Volume per atom, net spin moment per atom, band gap and formation energy of crystals that contain lithium: calculated values

Calculations were carried out with the unnamed plane-wave code at the PBEsol level for 6 crystals that contain lithium. The volume per atom, net spin moment per atom, band gap and formation energy obtained are listed below.

| crystal | structure | volume per atom (Å³) | net moment per atom (μB) | band gap (eV) | formation energy (eV/atom) |
|---|---|---|---|---|---|
| LiMn2O3 | C2/c | 9.2 | 1.3 | 0.000 | −1.6378 |
| LiNbCrO4 | P4_322 | 10.7 | 0.5 | 0.000 | −2.1862 |
| LiNbMnO4 | P4_322 | 11.3 | 0.7 | 0.835 | −2.1971 |
| NaLiCr2F8 | Immm | 11.8 | 0.5 | 1.369 | −2.6910 |
| LiZr2FeO6 | Amm2 | 13.8 | 0.5 | 0.472 | −2.3777 |
| Li4In2CoAu | R3m | 15.4 | 0.1 | 0.000 | −0.2459 |

The extremes of the volume per atom are given by Li4In2CoAu with 15.4 Å³ at the upper end and by LiMn2O3 with 9.2 Å³ at the lower end. A larger volume per atom is, in most cases, accompanied by a smaller net spin moment per atom. A departure from this tendency is seen for LiNbMnO4 and LiNbCrO4. Although the volume per atom of LiNbMnO4 (11.3 Å³) is larger than that of LiNbCrO4 (10.7 Å³), its net spin moment per atom is larger, at 0.7 μB against 0.5 μB. Band gaps obtained with PBEsol usually fall below the measured values.